# Crystals that contain chromium: formation energy and density

Below are formation energy and density of 7 crystals that contain chromium. We calculated them with UPET at the PET-OMat-S level. The mean atomic mass follows directly from each formula.

```json
[
  {"crystal": "CrFePt2", "structure": "P4/mmm", "mean atomic mass (u)": 124.5, "formation energy (eV/atom)": -0.20, "density (g/cm³)": 15.5},
  {"crystal": "CrGe2Se3", "structure": "Immm", "mean atomic mass (u)": 72.4, "formation energy (eV/atom)": -0.20, "density (g/cm³)": 5.6},
  {"crystal": "CrCuSe2", "structure": "R3m", "mean atomic mass (u)": 68.4, "formation energy (eV/atom)": -0.37, "density (g/cm³)": 5.9},
  {"crystal": "TaCr2WN2", "structure": "P4mm", "mean atomic mass (u)": 82.8, "formation energy (eV/atom)": -0.47, "density (g/cm³)": 12.5},
  {"crystal": "TaCrN2", "structure": "Cm", "mean atomic mass (u)": 65.2, "formation energy (eV/atom)": -0.58, "density (g/cm³)": 9.5},
  {"crystal": "Sr3CrN3", "structure": "P6_3/m", "mean atomic mass (u)": 51.0, "formation energy (eV/atom)": -0.87, "density (g/cm³)": 4.2},
  {"crystal": "Hf2Cr3N5", "structure": "I4/mmm", "mean atomic mass (u)": 58.3, "formation energy (eV/atom)": -0.97, "density (g/cm³)": 9.4}
]
```

On the whole, the mean atomic mass is higher in crystals whose density is higher. An example against the trend: TaCrN2 has a density of 9.5 g/cm³, CrGe2Se3 one of 5.6 g/cm³. The mean atomic mass of TaCrN2 is 65.2 u, which is lower than 72.4 u for CrGe2Se3. The atoms of CrGe2Se3 are heavier than those of TaCrN2. Even so, CrGe2Se3 is less dense. Each atom of CrGe2Se3 takes up 21.6 Å³, while each atom of TaCrN2 takes up 11.4 Å³. The larger volume per atom fully accounts for the lower density. The highest density in the table belongs to CrFePt2, at 15.5 g/cm³. The lowest belongs to Sr3CrN3, at 4.2 g/cm³.